Crystals of two elements: volume per atom, elastic constant C11 and band gap

PBEsol+D3 calculations in SIESTA gave the volume per atom, elastic constant C11 and band gap listed here for 6 crystals of two elements. Mean atomic mass is fixed by the formula and is not a result of the calculations.

| crystal | volume per atom (Å³) | C11 (GPa) | band gap (eV) | mean atomic mass (u) |
|---|---|---|---|---|
| AlN (zinc blende) | 10.423 | 286.74 | 3.181 | 20 |
| Cu2O (Pn-3m) | 12.411 | 125.48 | 0.541 | 48 |
| CdO (zinc blende) | 16.224 | 120.80 | 0.000 | 64 |
| Ag2O (Pn-3m) | 17.488 | 84.18 | 0.000 | 77 |
| InTe (P6_3/mmc) | 34.849 | 56.85 | 0.234 | 121 |
| Au2O (Pn-3m) | 17.233 | 117.02 | 0.000 | 137 |

Without exception, the order in elastic constant C11 is the reverse of the order in volume per atom. Down the group, the elastic constant C11 goes up at some steps and down at others: Cu2O 125.48 GPa, Ag2O 84.18 GPa, Au2O 117.02 GPa. AlN has the highest elastic constant C11 in the table, 286.74 GPa, and InTe the lowest elastic constant C11, 56.85 GPa.